# Results for crystals of space group Cm: minimum optical phonon frequency, shear modulus and transverse speed of sound

We computed the minimum optical phonon frequency, shear modulus and transverse speed of sound of 11 crystals of space group Cm at the SevenNet-l3i5 level in SevenNet, and the table gathers the values.

```
crystal      min. optical phonon at Γ (cm⁻¹)  shear modulus (GPa)  transverse speed of sound (km/s)
Mg2Cd3Te4Se                            27.16                12.37                              1.61
Zn2CdNiO4                              58.05                18.20                              1.79
Ta2Nb4S15                              40.56                18.83                              2.14
GaNiAgPd                               54.45                21.15                              1.49
Mg3Pb3Se2S4                            31.07                24.31                              2.06
ZrSi5Ge6                               59.97                25.01                              2.42
Sc2SiSnO7                              70.75                48.11                              3.49
Si5Ge2SnC4                             75.70                54.30                              3.55
MgHfO3                                 64.82                56.96                              2.74
TaW3Si5                                63.08                63.55                              2.41
Sc3Al2InN6                             99.56                89.83                              4.25
```

Of all the entries, Sc3Al2InN6 reaches the highest minimum optical phonon frequency (99.56 cm⁻¹), while Mg2Cd3Te4Se has the lowest minimum optical phonon frequency (27.16 cm⁻¹). Broadly, where the minimum optical phonon frequency is higher, the transverse speed of sound is higher too.

One departure concerns Zn2CdNiO4 and Ta2Nb4S15. With 58.05 cm⁻¹, Zn2CdNiO4 has a higher minimum optical phonon frequency than Ta2Nb4S15 with 40.56 cm⁻¹, but its transverse speed of sound is lower: 1.79 km/s compared with 2.14 km/s. The mean minimum optical phonon frequency is 41.02 cm⁻¹ among the 3 entries that contain magnesium and 65.27 cm⁻¹ among those that do not. Whether all of these crystals can actually be made is not something these calculations can answer, and some of them are purely hypothetical.